**Calculated transverse speed of sound and mean nearest-neighbour distance of crystals that contain zirconium**

The table lists the transverse speed of sound and mean nearest-neighbour distance of 15 crystals that contain zirconium. All values were calculated with MACE-MPA-0 in MACE.

| crystal | structure | transverse speed of sound (km/s) | mean nearest-neighbour distance (Å) |
|---|---|---|---|
| ZrSiSn2O8 | Cmm2 | 4.19 | 1.9250 |
| Sr3ZrTiRuO9 | P3m1 | 3.70 | 2.1393 |
| ZrNbCrN3 | Imm2 | 3.15 | 2.1431 |
| Ba2ZrGeO6 | P4/mmm | 3.80 | 2.1711 |
| Zr3HfCr2N6 | P-62m | 3.36 | 2.1889 |
| Zr2VN3 | P-3m1 | 4.05 | 2.2074 |
| ZrTaPb2O6 | Fm-3m | 2.45 | 2.2118 |
| ZrMoN2 | P4/mmm | 3.40 | 2.2420 |
| ZrNbC2 | P4/nmm | 5.05 | 2.2599 |
| Zr3Al2MoN2 | P3m1 | 3.43 | 2.3842 |
| Zr4NiPt3Ge4 | R3m | 2.47 | 2.6144 |
| SrZrRu2Si2 | P4mm | 2.79 | 2.6164 |
| Zr2CoAuSn2 | R3m | 2.50 | 2.6339 |
| LiZr2InNi | Cmmm | 2.15 | 2.6567 |
| ZrHfZn | I4mm | 2.10 | 2.9094 |

The mean nearest-neighbour distance ranges from 1.9250 Å for ZrSiSn2O8 to 2.9094 Å for ZrHfZn. In this table, the mean nearest-neighbour distance tends to be smaller where the transverse speed of sound is higher. ZrNbC2 has a higher transverse speed of sound than ZrNbCrN3, at 5.05 km/s against 3.15 km/s. Yet its mean nearest-neighbour distance is larger, at 2.2599 Å against 2.1431 Å.